**Calculated mean nearest-neighbour distance and maximum zone-centre phonon frequency without LO shift of crystals that contain germanium**

The table lists the calculated mean nearest-neighbour distance and maximum zone-centre phonon frequency without LO shift of 7 crystals that contain germanium, obtained with LDA in SIESTA 5.4.2. The column for mean atomic mass reflects the formula alone, not the calculations.

```
crystal	mean nearest-neighbour distance (Å)	mean atomic mass (u)	max. phonon at Γ, no LO shift (cm⁻¹)
YGe (Cmcm)	2.7818	81	217
GeSn (C2/m)	2.7325	96	168
HfGe (rock salt)	2.6638	126	233
CdAu2GeSe4 (I-42m)	2.4948	112	254
CdCu2GeSe4 (I-42m)	2.4171	79	269
SiGe (zinc blende)	2.3923	50	418
GeSiC2 (P-6m2)	1.8222	31	947
```

YGe has the largest mean nearest-neighbour distance in the table, at 2.7818 Å, and GeSiC2 the smallest, at 1.8222 Å. The maximum zone-centre phonon frequency without LO shift broadly runs against the mean nearest-neighbour distance: crystals whose mean nearest-neighbour distance is larger mostly have a lower maximum zone-centre phonon frequency without LO shift. Although the mean nearest-neighbour distance of YGe is larger than that of GeSn (2.7818 Å against 2.7325 Å), its maximum zone-centre phonon frequency without LO shift is higher (217 cm⁻¹ against 168 cm⁻¹).